**Crystals that contain zinc: longitudinal speed of sound, Young's modulus and mean nearest-neighbour distance**

Listed here are 7 crystals that contain zinc together with their longitudinal speed of sound, Young's modulus and mean nearest-neighbour distance. The values come from vdW-DF-cx calculations run in SIESTA 5.4.2. The mean atomic mass in the table follows from the chemical formula alone.

| crystal | structure | longitudinal speed of sound (km/s) | mean atomic mass (u) | Young's modulus (GPa) | mean nearest-neighbour distance (Å) |
|---|---|---|---|---|---|
| ZnCuAgSnS4 | I-4 | 4.44 | 60.47 | 51.1 | 2.35 |
| CaZnTe2 | R-3m | 3.84 | 90.16 | 55.8 | 2.98 |
| Zn4Te3Se | P-43m | 4.02 | 90.41 | 62.4 | 2.57 |
| ZnS | P6_3mc | 5.10 | 48.72 | 66.1 | 2.33 |
| ZnO | wurtzite | 5.89 | 40.69 | 97.6 | 1.98 |
| ZnO | P4_2/mnm | 5.97 | 40.69 | 105.0 | 1.95 |
| Zn2NiCu | Pmmm | 4.82 | 63.25 | 108.5 | 2.51 |

In most cases, a crystal whose longitudinal speed of sound is higher has a smaller mean nearest-neighbour distance. One exception is Zn2NiCu. Its longitudinal speed of sound of 4.82 km/s is higher than the 4.44 km/s of ZnCuAgSnS4, but its mean nearest-neighbour distance, 2.51 Å, is larger than that of ZnCuAgSnS4, 2.35 Å. At 5.97 km/s, the longitudinal speed of sound of ZnO (P4_2/mnm) is the highest in the set. At the other end is CaZnTe2, with 3.84 km/s.